Table of gap between filled and empty levels and maximum atomic spin moment for point defects in crystals that contain oxygen

Gap between filled and empty levels and maximum atomic spin moment were calculated for 10 point defects in crystals that contain oxygen with B3LYP in the unnamed plane-wave code and are collected below. Input structures: relaxed with PBEsol.

| crystal | crystal structure | defect | gap between filled and empty levels (eV) | max. spin moment of an atom (μB) |
|---|---|---|---|---|
| MnSeO4 | Cmcm | Mn-on-Se antisite, cell of 36 atoms | 0.7 | 3.99 |
| Fe2TeSO8F2 | C2 | Ni-doped, cell of 28 atoms | 2.7 | 3.99 |
| LaFeBi2O6 | R3 | Ge-doped, cell of 30 atoms | 1.6 | 3.98 |
| LuV4AgO12 | P-1 | O vacancy (site 6 of 6), cell of 35 atoms | 2.1 | 1.15 |
| K2TaSbO6 | Fm-3m | far pair of N dopants, cell of 40 atoms | 2.1 | 0.64 |
| LaYAl2O6 | R32 | Al vacancy, cell of 39 atoms | 1.3 | 0.50 |
| ScAlGa2O6 | R3 | Al vacancy, cell of 39 atoms | 1.8 | 0.49 |
| LaYTa2O8 | C2 | Mo-doped, cell of 48 atoms | 2.5 | 0.46 |
| ZrTi3O8 | P2 | P-doped, cell of 24 atoms | 0.9 | 0.37 |
| Si3GeO8 | Immm | Bi-doped, cell of 48 atoms | 1.3 | 0.16 |

The table gives no clear link between gap between filled and empty levels and maximum atomic spin moment.